Data brief: mean nearest-neighbour distance and Fermi velocity of crystals of two elements

For each of 9 crystals of two elements, the table gives the mean nearest-neighbour distance and Fermi velocity as calculated with r2SCAN in the unnamed plane-wave code.

| crystal | mean nearest-neighbour distance (Å) | mean Fermi velocity (×10⁵ m/s) |
|---|---|---|
| LaAg (CsCl type) | 3.3049 | 5.29 |
| InBi (Pmmn) | 3.1313 | 11.47 |
| TaMo3 (P4/mmm) | 2.7475 | 7.04 |
| TaV (CsCl type) | 2.7324 | 4.41 |
| ZrSi (Cmcm) | 2.5908 | 5.04 |
| TaNi2 (I4/mmm) | 2.5770 | 4.54 |
| TiNi (Cmcm) | 2.5178 | 2.72 |
| AlRh (P3m1) | 2.4756 | 5.13 |
| MoN (zinc blende) | 2.0044 | 3.79 |

- The highest Fermi velocity belongs to InBi and the lowest Fermi velocity to TiNi.
- Where the Fermi velocity is higher, the mean nearest-neighbour distance is mostly larger too.
- AlRh and TaV run against this: AlRh has the higher Fermi velocity (5.13 ×10⁵ m/s against 4.41 ×10⁵ m/s), yet its mean nearest-neighbour distance is smaller, 2.4756 Å against 2.7324 Å.